**Crystals of 5 elements: formation energy, band gap and volume per atom**

We calculated formation energy, band gap and volume per atom for 6 crystals of 5 elements with LDA, using VASP, and put the results in the table below. The mean atomic mass is fixed by the formula alone and isn't an output of the calculations.

```
crystal         structure  formation energy (eV/atom)  mean atomic mass (u)  band gap (eV)  volume per atom (Å³)
BaNaZrNbO6          F-43m                      -3.270                 44.04          2.317                13.285
AlGaAs4P3N3          P3m1                       0.115                 44.28          0.000                18.093
KCaHfNbO6           F-43m                      -3.311                 44.66          2.453                12.750
HfNbCr2Al2C2         P3m1                      -0.377                 56.67          0.000                12.720
Al3Ga5Sb3As2N3       P3m1                      -0.119                 61.67          0.000                19.424
GaInB2Sb2P2          P3m1                       0.072                 63.95          0.152                19.790
```

Formation energy and band gap mostly pull in opposite directions in this table. GaInB2Sb2P2 and HfNbCr2Al2C2 don't follow the trend. The formation energy of GaInB2Sb2P2 is 0.072 eV/atom, that of HfNbCr2Al2C2 -0.377 eV/atom, yet GaInB2Sb2P2 has the larger band gap: 0.152 eV against 0.000 eV. Averaged over the 3 crystals that contain aluminium, band gap comes to 0.000 eV. For all the others it's 1.641 eV.

One thing to remember about LDA: its band gaps are usually on the small side compared with measurements.